**Exercise: comparing lattice parameter c and density across crystals of space group P-4m2 that contain tungsten**

Here are 12 crystals of space group P-4m2 that contain tungsten together with their lattice parameter c and density. These values are calculated, not measured: the method is r2SCAN, and the program is the unnamed code.

```
crystal  c (Å)  density (g/cm³)
TiWC2     4.72             8.23
VWC2      4.58             8.89
WGeC2     4.83             9.10
Al2WMo5   4.97             9.82
TiAl2W5   4.92            13.75
Pt2WMo5   5.01            14.11
NbAl2W5   4.97            14.16
Al2W5Mo   4.95            14.49
TaAl2W5   4.99            15.32
TiW7      5.02            17.20
W7Mo      5.04            17.83
TaW7      5.08            18.63
```

Now compare lattice parameter c with density. On the whole, the crystals with a larger lattice parameter c are also the ones whose density is higher. An exception appears with Pt2WMo5 and Al2W5Mo. Although Pt2WMo5 has the larger lattice parameter c (5.01 Å against 4.95 Å), its density of 14.11 g/cm³ is lower than the 14.49 g/cm³ of Al2W5Mo. Al2WMo5 and Al2W5Mo have almost equal lattice parameter c, 4.97 Å and 4.95 Å. Their density, however, is quite different, 9.82 g/cm³ for Al2WMo5 and 14.49 g/cm³ for Al2W5Mo. If we sort by lattice parameter c, TaW7 comes out on top with 5.08 Å and VWC2 ends up last with 4.58 Å. Splitting the table helps here. The 3 crystals that contain carbon average 4.71 Å in lattice parameter c, while the rest average 4.99 Å.